Density of states near the Fermi level and minimum optical phonon frequency of crystals that contain zinc

Below you'll find the density of states near the Fermi level and minimum optical phonon frequency of 9 crystals that contain zinc. Everything was calculated in GPAW 26.7.0 at the PBE level.

```
crystal       structure  DOS within 0.2 eV of the Fermi level (states/eV per atom)  min. optical phonon at Γ (cm⁻¹)
Zn2AgAu         Heusler                                                      0.244                            90.71
Li2ZnAl         Heusler                                                      0.279                           130.94
LiZn2Ir         Heusler                                                      0.286                           157.46
Zn3CuAg            P3m1                                                      0.346                            52.11
Zn2NiHg          P4/mmm                                                      0.366                            21.20
ZnAl2Pd         Heusler                                                      0.498                            80.18
Zn2GaNi3         P4/mmm                                                      0.518                           106.88
LiZnFe2As2         P4mm                                                      0.577                           116.24
ZrZn2       cubic Laves                                                      1.276                            95.78
```

ZrZn2 has the highest density of states near the Fermi level here, 1.276 states/eV per atom. At the other end is Zn2AgAu, with 0.244 states/eV per atom. Between density of states near the Fermi level and minimum optical phonon frequency there's no clear relation in this table.